Calculated density of states near the Fermi level, density, Fermi velocity and volume per atom are given here for 16 crystals that contain silver. The method is PBE, and the program is Quantum ESPRESSO 7.5.

```
crystal	structure	DOS within 0.2 eV of the Fermi level (states/eV per atom)	density (g/cm³)	mean Fermi velocity (×10⁵ m/s)	volume per atom (Å³)
AgMo3	P4/mmm	0.99	10.1	3.25	16.3
Co2AgIr	P3m1	0.86	12.7	3.40	13.7
AgW2	Fmmm	0.72	15.9	4.98	16.6
LaNiAg	P-6m2	0.70	7.5	3.51	22.6
Y2GaAg	P4/mmm	0.68	6.3	3.45	23.6
AgW2	I4/mmm	0.62	16.0	5.52	16.5
NiCu2Ag	P-3m1	0.58	9.2	5.04	13.2
NiCu2Ag	F-43m	0.47	9.3	5.72	13.2
AlAg	CsCl type	0.44	6.6	9.12	17.0
InAgSe2	R-3m	0.31	6.9	4.17	23.0
InCuAg	P3m1	0.28	9.0	10.54	17.6
Li2AgPb	F-43m	0.28	7.1	9.84	19.1
AlCu2Ag	F-43m	0.27	7.7	12.32	14.1
AgHgO	half-Heusler	0.26	10.4	6.42	17.2
Cu2AgPb	F-43m	0.25	10.4	10.06	17.7
InAgO	P4/mmm	0.17	7.3	6.63	18.1
```

Where the Fermi velocity is higher, the density of states near the Fermi level is usually lower. One exception is InCuAg. Its Fermi velocity of 10.54 ×10⁵ m/s exceeds the 6.63 ×10⁵ m/s of InAgO. Its density of states near the Fermi level, 0.28 states/eV per atom, is nevertheless higher than the 0.17 states/eV per atom of InAgO. Averaged over the 5 crystals that contain copper, the Fermi velocity is 8.74 ×10⁵ m/s. Averaged over the others, it is 5.48 ×10⁵ m/s. The Fermi velocity ranges from 3.25 ×10⁵ m/s for AgMo3 to 12.32 ×10⁵ m/s for AlCu2Ag.